### Density, band gap and volume per atom of crystals that contain silver

This exercise uses 9 crystals that contain silver. Their density, band gap and volume per atom come from calculations with r2SCAN in VASP 6.6.1. Note the mean atomic mass column. It is taken from the formula, not from the calculations.

| crystal | structure | density (g/cm³) | band gap (eV) | mean atomic mass (u) | volume per atom (Å³) |
|---|---|---|---|---|---|
| CsAgO | Cmcm | 4.73 | 1.65 | 85.59 | 30.061 |
| Cs3AgO | P6_3/mmc | 4.26 | 1.68 | 104.52 | 40.778 |
| AlAgSe2 | Pmn2_1 | 4.89 | 0.32 | 73.20 | 24.843 |
| ZnAg2SiO4 | Pc | 5.95 | 1.01 | 46.65 | 13.008 |
| InAg6Sn | Pmm2 | 9.52 | 0.00 | 110.09 | 19.194 |
| TlAgTe | Pnma | 8.55 | 0.89 | 146.62 | 28.489 |
| Ag4SO | P-43m | 6.18 | 1.07 | 79.92 | 21.489 |
| Al8NiAg7 | Pm-3m | 6.85 | 0.00 | 64.35 | 15.604 |
| CuAg5Sn2 | Pm | 9.66 | 0.00 | 105.04 | 18.053 |

As a rule, the density is lower in the crystals whose band gap is larger. The rule is not strict. The trend fails for Ag4SO and AlAgSe2. Their band gap values are 1.07 eV and 0.32 eV. Their density values are 6.18 g/cm³ and 4.89 g/cm³. The density of Ag4SO is higher, although its band gap is larger. The mean band gap is 1.35 eV for the 4 crystals that contain oxygen. For the others it is 0.24 eV.